**The maximum atomic spin moment and density of states near the Fermi level of crystals that contain aluminium**

The maximum atomic spin moment and density of states near the Fermi level of 14 crystals that contain aluminium were calculated with PBEsol by means of Quantum ESPRESSO 7.5. The values are reported in the table below.

| crystal | structure | max. spin moment of an atom (μB) | DOS within 0.2 eV of the Fermi level (states/eV per atom) |
|---|---|---|---|
| AlCoNi | I4mm | 0.7 | 1.353 |
| AlCoIr2 | P3m1 | 1.2 | 1.103 |
| AlCoNiRu | F-43m | 1.1 | 1.007 |
| AlCo2Mo | Heusler | 1.1 | 0.994 |
| AlCoPt2 | R3m | 1.3 | 0.976 |
| AlFe2Mo | Heusler | 0.4 | 0.899 |
| AlCo2Ru | Heusler | 1.5 | 0.750 |
| Mn3Al4 | Immm | 2.4 | 0.715 |
| Al3Fe4 | I4/mmm | 2.2 | 0.659 |
| AlCo2Cu2 | Imm2 | 1.6 | 0.643 |
| Mn2AlAs3 | P-6m2 | 2.9 | 0.620 |
| Cr2AlCuTe6 | R3 | 2.7 | 0.508 |
| Y2AlCoO6 | P-6m2 | 1.5 | 0.380 |
| AlFeBi2O6 | C2/m | 2.0 | 0.292 |

The density of states near the Fermi level and the maximum atomic spin moment are broadly related in the opposite sense, a higher density of states near the Fermi level usually going with a smaller maximum atomic spin moment. The tendency does not hold for Mn3Al4 and Y2AlCoO6. Here Mn3Al4 has the higher density of states near the Fermi level (0.715 states/eV per atom, against 0.380 states/eV per atom for Y2AlCoO6), but its maximum atomic spin moment, 2.4 μB, is larger than the 1.5 μB found for Y2AlCoO6. The values of the density of states near the Fermi level extend from 0.292 states/eV per atom, obtained for AlFeBi2O6, up to 1.353 states/eV per atom, obtained for AlCoNi.